### Surface energy, mean nearest-neighbour distance and density of states near the Fermi level for films with (001) faces, as calculated

For 9 films with (001) faces, the table gives the surface energy, mean nearest-neighbour distance and density of states near the Fermi level. These are calculated values, obtained with PBEsol in VASP.

```
crystal       crystal structure    film  surface energy (J/m²)  mean nearest-neighbour distance (Å)  DOS within 0.2 eV of the Fermi level (states/eV per atom)
CuAsS(001)                 Pnma   8.1 Å                    1.1                                 2.20                                                       0.53
TiTa2N3(001)             I4/mmm   6.5 Å                    1.4                                 2.09                                                       0.62
Ti2Zn(001)               I4/mmm  21.4 Å                    2.5                                 2.72                                                       1.18
Al2Ni(001)                 Immm   8.0 Å                    1.7                                 2.54                                                       0.52
WO2(001)                 rutile   5.3 Å                    1.5                                 1.91                                                       0.17
CrO2(001)              P4_2/mnm   7.2 Å                    1.8                                 1.78                                                       0.17
HfTiSi(001)                Cmcm  10.7 Å                    1.6                                 2.64                                                       1.19
Ni2SiGe(001)               P2_1  13.8 Å                    1.0                                 2.31                                                       0.44
HfN(001)              rock salt   4.5 Å                    1.8                                 2.20                                                       0.47
```

In most of the table, the density of states near the Fermi level grows with the mean nearest-neighbour distance, so that a larger mean nearest-neighbour distance tends to come with a higher density of states near the Fermi level. Ni2SiGe(001) and TiTa2N3(001) go against the tendency. Although the mean nearest-neighbour distance of Ni2SiGe(001) is larger (2.31 Å versus 2.09 Å), its density of states near the Fermi level is lower than that of TiTa2N3(001) (0.44 states/eV per atom versus 0.62 states/eV per atom).